The following defect formation energy and maximum shift of a host atom of 17 point defects in crystals that contain gallium were calculated with SevenNet 0.13.0 at the SevenNet-0 level.

| crystal | crystal structure | defect | defect formation energy (eV) | max. shift of a host atom (Å) |
|---|---|---|---|---|
| TiGa3 | Cu3Au type | Ga-on-Ti antisite, cell of 32 atoms | 0.8 | 0.0 |
| GaInP2 | P-4m2 | P-on-Ga antisite, cell of 32 atoms | 1.3 | 0.1 |
| Al3Ga2As2P3 | Imm2 | Ga-on-As antisite, cell of 30 atoms | 1.8 | 0.1 |
| YGa5Co | P4/mmm | Ga vacancy (12-fold site), cell of 27 atoms | 0.7 | 0.1 |
| Ga2SbP | P-4m2 | Li interstitial, cell of 33 atoms | -0.6 | 0.1 |
| MnGa4 | Im-3m | Ga-on-Mn antisite, cell of 30 atoms | 2.0 | 0.1 |
| GaCuO2 | P6_3/mmc | Ga-on-Cu antisite, cell of 32 atoms | -0.2 | 0.1 |
| Ga2SbAs | P-4m2 | Sb-on-As antisite, cell of 32 atoms | 0.4 | 0.1 |
| ScGaN2 | P-4m2 | H interstitial, cell of 33 atoms | 0.1 | 0.2 |
| ZrGa3 | I4/mmm | B interstitial, cell of 33 atoms | 1.6 | 0.4 |
| Al2Ga3InN6 | P3m1 | O interstitial, cell of 37 atoms | 0.6 | 0.6 |
| Al3GaO6 | R3 | O vacancy (site 1 of 2), cell of 39 atoms | 5.9 | 0.6 |
| CaGa2S4 | Cccm | F interstitial, cell of 29 atoms | -1.7 | 0.6 |
| AlGaIn2S6 | R3 | In vacancy (site 2 of 2), cell of 29 atoms | 3.2 | 0.7 |
| SrAlGa | P-6m2 | Al interstitial, cell of 25 atoms | 0.5 | 0.9 |
| Ga3SbAsP | P3m1 | P vacancy, cell of 23 atoms | 1.5 | 1.8 |
| LiGaS2 | Pna2_1 | Li-on-S antisite (site 1 of 2), cell of 32 atoms | 1.3 | 2.2 |

In this set, maximum shifts of a host atom and defect formation energies vary without any clear connection. The O vacancy in Al3GaO6 has the highest defect formation energy in the table (5.9 eV), and the F interstitial in CaGa2S4 has the lowest defect formation energy (-1.7 eV). All defects are in the neutral state. Their energies refer to exchange of atoms with the pure elements.